**Band gaps in a set of crystals with the wurtzite structure**

The table below lists the band gaps of 12 crystals with the wurtzite structure, as calculated with rSCAN in GPAW 26.7.0. The underlying structures are those obtained from an earlier relaxation with PBE. The mean atomic mass given in the table is derived from the composition rather than from the calculations.

<table>
<tr><th>crystal</th><th>mean atomic mass (u)</th><th>band gap (eV)</th></tr>
<tr><td>ZnS</td><td>48.7</td><td>2.61</td></tr>
<tr><td>ZnTe</td><td>96.5</td><td>1.64</td></tr>
<tr><td>BeTe</td><td>68.3</td><td>2.56</td></tr>
<tr><td>MgO</td><td>20.2</td><td>4.08</td></tr>
<tr><td>SiC</td><td>20.0</td><td>2.70</td></tr>
<tr><td>AlP</td><td>29.0</td><td>2.30</td></tr>
<tr><td>WN</td><td>98.9</td><td>0.00</td></tr>
<tr><td>ZnO</td><td>40.7</td><td>1.17</td></tr>
<tr><td>ZnSe</td><td>72.2</td><td>1.73</td></tr>
<tr><td>MgTe</td><td>76.0</td><td>3.00</td></tr>
<tr><td>AlN</td><td>20.5</td><td>4.76</td></tr>
<tr><td>CdTe</td><td>120.0</td><td>1.06</td></tr>
</table>

The band gap is largest for AlN, with 4.76 eV, and smallest for WN, with 0.00 eV. As a rule, those crystals whose band gap is larger have a mean atomic mass that is lower. Not every pair follows the trend. MgTe, whose band gap is larger than that of AlP (3.00 eV versus 2.30 eV), has a mean atomic mass of 76.0 u, which is higher than the 29.0 u found for AlP. No monotonic trend in the band gap appears down the group in the series ZnO 1.17 eV, ZnS 2.61 eV, ZnSe 1.73 eV, ZnTe 1.64 eV.